Computed Young's modulus, transverse speed of sound, elastic constant C44 and band gap for crystals that contain indium

For 6 crystals that contain indium, the Young's modulus, transverse speed of sound, elastic constant C44 and band gap given below were calculated with r2SCAN in the unnamed plane-wave code.

| crystal | structure | Young's modulus (GPa) | transverse speed of sound (km/s) | C44 (GPa) | band gap (eV) |
|---|---|---|---|---|---|
| Ga3InO6 | R3 | 234.9 | 3.64 | 77 | 2.91 |
| AlInAs2 | I-42d | 92.4 | 2.77 | 48 | 1.30 |
| MgGaInS4 | R3m | 50.7 | 2.22 | 27 | 1.22 |
| ScInTe2 | R-3m | 56.1 | 2.02 | 29 | 0.00 |
| InBi | zinc blende | 42.6 | 1.53 | 22 | 0.00 |
| InAg3 | Cu3Au type | 62.8 | 1.51 | 41 | 0.00 |

Ordered by band gap, the crystals fall roughly into the same order of transverse speed of sound.